Using VASP at the LDA level, we have calculated the volume per atom, band gap and electronic permittivity of 10 crystals that contain caesium. The results are collected in the table below.

```
crystal,structure,volume per atom (Å³),band gap (eV),electronic relative permittivity
CsAsF6,R-3,15.07,5.507,2.243
Cs2LiYF6,Fm-3m,15.60,7.752,2.568
Cs2NaYF6,Fm-3m,16.94,7.359,2.436
CsCdF3,cubic perovskite,16.96,3.174,2.746
Cs2YAgF6,Fm-3m,18.06,2.984,2.661
Cs2KYF6,Fm-3m,19.34,6.824,2.342
Cs4WTeO6,P3,24.98,2.133,3.357
CsK2Cl3,C2/m,27.09,4.836,2.939
Cs3KCl4,Im-3m,30.07,4.642,3.067
CsYTe2,R-3m,36.62,0.961,7.234
```

Of the crystals considered, CsYTe2 has the highest electronic permittivity, at 7.234, whereas CsAsF6 has the lowest, at 2.243. On the whole, the data show a positive tendency, with a higher electronic permittivity mostly found alongside a larger volume per atom. One exception is Cs2KYF6 relative to Cs2LiYF6. The volume per atom is 19.34 Å³ for Cs2KYF6 and 15.60 Å³ for Cs2LiYF6, but the electronic permittivity of Cs2KYF6, 2.342, is lower than the 2.568 of Cs2LiYF6. The electronic permittivity declines consistently through Cs2LiYF6 2.568, Cs2NaYF6 2.436, Cs2KYF6 2.342, a sequence in which only one element changes, down a single group. Whether all of these crystals can actually be prepared is not addressed by calculations of this type, and several exist only in theory.